The table lists 7 lithium interstitials in crystals that contain phosphorus with their maximum shift of a host atom and defect formation energy. All values come from PBEsol calculations run in the unnamed code.

| crystal | crystal structure | defect | max. shift of a host atom (Å) | defect formation energy (eV) |
|---|---|---|---|---|
| Li6PBrO5 | F-43m | Li interstitial, cell of 53 atoms | 0.1 | 2.97 |
| Sr2Au2AsP | P-6m2 | Li interstitial, cell of 25 atoms | 0.3 | 1.25 |
| Al5As3P2 | R3m | Li interstitial, cell of 41 atoms | 0.1 | 0.14 |
| NaMnP | P4/nmm | Li interstitial, cell of 25 atoms | 1.6 | 1.11 |
| AlIn3P4 | P-43m | Li interstitial, cell of 33 atoms | 0.1 | 0.28 |
| Mg2AlInP2O10 | P2_1 | Li interstitial, cell of 33 atoms | 0.7 | -0.28 |
| Ba2MgP2 | Ibam | Li interstitial, cell of 31 atoms | 0.3 | 0.29 |

- Put the defect formation energy next to the maximum shift of a host atom. No clear pattern shows up in this set.
- Look at the 3 crystals that contain aluminium. On average their defect formation energy is 0.05 eV. For the rest it is 1.41 eV.
- The Li interstitial in Li6PBrO5 has the highest defect formation energy here, 2.97 eV. The Li interstitial in Mg2AlInP2O10 has the lowest, -0.28 eV.

All defects are taken as neutral. The energies refer to atoms exchanged with the pure elements.